Calculations with VASP at the PBEsol+U level furnish the maximum atomic spin moment and band gap of the 7 crystals of space group Cmmm collected in the following table. Before these calculations, the structures were relaxed using PBE. The column giving the mean atomic mass is derived from the formula, not from the calculations.

```
crystal  max. spin moment of an atom (μB)  band gap (eV)  mean atomic mass (u)
VNCl                                  1.5           0.00                    33
IrMoO4                                1.6           0.00                    59
VWO4                                  1.9           0.00                    50
TaVO4                                 2.0           0.00                    49
CoNiF4                                2.8           3.15                    32
MgCoF4                                2.8           3.61                    27
FeCoF4                                3.8           2.13                    32
```

The maximum atomic spin moment ranges from 1.5 μB for VNCl to 3.8 μB for FeCoF4. On the whole, crystals with a larger maximum atomic spin moment also have a larger band gap, though the tendency is not without exceptions. The tendency does not hold for FeCoF4 and MgCoF4. Although the maximum atomic spin moment of FeCoF4 is larger (3.8 μB as against 2.8 μB), its band gap of 2.13 eV is smaller than the 3.61 eV of MgCoF4. A mean maximum atomic spin moment of 3.1 μB is found for the 3 crystals that contain fluorine, and one of 1.8 μB for the remaining crystals.